Table of elemental crystals with density and volume per atom

Here we collect density and volume per atom of 11 elemental crystals, each value calculated with GFN1-xTB using tblite.

```
crystal      density (g/cm³)  volume per atom (Å³)
C (Fmmm)               2.321                  8.59
Ti (P6/mmm)            4.371                 18.18
Ti (bcc)               4.467                 17.80
Sn (Cmcm)              5.300                 37.19
Sn (Ia-3)              6.576                 29.98
Nb (fcc)               8.063                 19.13
Ag (bcc)               9.396                 19.06
Pd (hcp)              11.134                 15.87
Pd (bcc)              11.192                 15.79
W (Cccm)              17.580                 17.36
Ir (Fd-3m)            19.535                 16.34
```

- Sn (Cmcm) has the largest volume per atom in the table, at 37.19 Å³, and C the smallest, at 8.59 Å³.
- For this set, knowing the density tells us little about the volume per atom.
- A crystal's density equals its mean atomic mass divided by its volume per atom. Taking the mass in u and the volume in Å³, a factor of 1.6605 yields the density in g/cm³.